The formation energy, density and volume per atom given here for 9 crystals of space group P4/mmm are results of WC calculations carried out with GPAW. The mean atomic mass is not a calculated result but follows from the formula.

| crystal | formation energy (eV/atom) | density (g/cm³) | mean atomic mass (u) | volume per atom (Å³) |
|---|---|---|---|---|
| ScGaN2 | −1.0327 | 5.647 | 35.67 | 10.49 |
| FeNiPt2 | −0.1462 | 15.815 | 126.17 | 13.25 |
| Al2RhIr | −0.9976 | 10.827 | 87.27 | 13.38 |
| Ti2AlW | −0.2860 | 8.052 | 76.64 | 15.81 |
| BaSrF4 | −3.8839 | 4.704 | 50.16 | 17.71 |
| Cd2Rh | −0.1290 | 8.908 | 109.24 | 20.36 |
| LiInS | −0.5836 | 3.980 | 51.27 | 21.39 |
| YAlAs2 | −0.7496 | 5.052 | 66.43 | 21.84 |
| LiInSe | −0.4857 | 4.495 | 66.91 | 24.72 |

Crystals with a higher density tend to have a higher mean atomic mass as well. ScGaN2 does not follow this tendency. Compared with LiInSe, it has the higher density (5.647 g/cm³ against 4.495 g/cm³), but the lower mean atomic mass (35.67 u against 66.91 u). Although the atoms of LiInSe are heavier on average than those of ScGaN2, its density is lower. The atoms of LiInSe take up more room: 24.72 Å³ per atom, against 10.49 Å³. Among the crystals listed, the density is highest for FeNiPt2 at 15.815 g/cm³ and lowest for LiInS at 3.980 g/cm³.